Crystals that contain platinum with their computed densities of states near the Fermi level

For 16 crystals that contain platinum, the table gives the densities of states near the Fermi level. These are calculated values, obtained with r2SCAN+SOC in VASP. Structures were relaxed with r2SCAN first, and the properties were then calculated on those fixed structures with a different method. No calculation is behind the mean atomic mass. It is fixed by the composition given in the formula.

| crystal | mean atomic mass (u) | DOS within 0.2 eV of the Fermi level (states/eV per atom) |
|---|---|---|
| AuPt (CsCl type) | 196.03 | 0.684 |
| CdPt3 (Cu3Au type) | 174.41 | 0.880 |
| AgPt3 (Cu3Au type) | 173.28 | 0.939 |
| PtTe (NiAs type) | 161.34 | 0.543 |
| MgTaPt2 (P4/mmm) | 148.85 | 0.378 |
| Pt2Si (I4/mmm) | 139.41 | 0.254 |
| PtIrSi (half-Heusler) | 138.46 | 0.297 |
| FeNiPt2 (P4/mmm) | 126.17 | 0.606 |
| PtRu3 (Cu3Au type) | 124.57 | 0.987 |
| MgTiPt2 (P4/mmm) | 115.58 | 0.392 |
| PdPtSi (half-Heusler) | 109.86 | 0.447 |
| Fe2PtSn (F-43m) | 106.37 | 0.419 |
| CoPtSi (half-Heusler) | 94.03 | 0.448 |
| Ni3Pt (Cu3Au type) | 92.79 | 1.258 |
| Fe3Pt (Cu3Au type) | 90.65 | 0.964 |
| Fe2PtSi (F-43m) | 83.71 | 0.373 |

At 1.258 states/eV per atom, Ni3Pt tops the table in density of states near the Fermi level, while Pt2Si sits at the bottom with 0.254 states/eV per atom. Within this table, the density of states near the Fermi level and the mean atomic mass look unrelated. Although the density of states near the Fermi level of MgTaPt2 (0.378 states/eV per atom) nearly matches that of Fe2PtSi (0.373 states/eV per atom), the mean atomic mass of MgTaPt2 is 148.85 u, well away from the 83.71 u of Fe2PtSi. A mean density of states near the Fermi level of 0.364 states/eV per atom is found for the 5 crystals that contain silicon, against 0.732 states/eV per atom for the remaining ones.